## Longitudinal speed of sound and mean nearest-neighbour distance in crystals of space group P-3m1

The longitudinal speed of sound and mean nearest-neighbour distance of 8 crystals of space group P-3m1 were calculated with PET-OMAD-S, using UPET, and are collected in the table.

\begin{tabular}{lrr}
\hline
crystal & longitudinal speed of sound (km/s) & mean nearest-neighbour distance (Å) \\
\hline
BaCd2Sb2 & 2.99 & 2.99 \\
SrCd2Sb2 & 3.16 & 2.96 \\
CaCd2Sb2 & 3.35 & 2.93 \\
Sc3Ag2Ir & 4.51 & 2.82 \\
Al2SbAs & 4.61 & 2.70 \\
NbAl2Ru3 & 6.40 & 2.60 \\
Hf4Ti2CN5 & 6.21 & 2.20 \\
Ti2VC3 & 9.34 & 2.10 \\
\hline
\end{tabular}

In most cases, the mean nearest-neighbour distance is smaller where the longitudinal speed of sound is higher. Comparing NbAl2Ru3 with Hf4Ti2CN5 gives a counterexample. The longitudinal speed of sound of NbAl2Ru3 (6.40 km/s) exceeds that of Hf4Ti2CN5 (6.21 km/s), while the mean nearest-neighbour distance of NbAl2Ru3 (2.60 Å) is larger than that of Hf4Ti2CN5 (2.20 Å). The mean nearest-neighbour distance increases monotonically along CaCd2Sb2 2.93 Å, SrCd2Sb2 2.96 Å, BaCd2Sb2 2.99 Å, a series in which a single element is replaced by the next one down its group.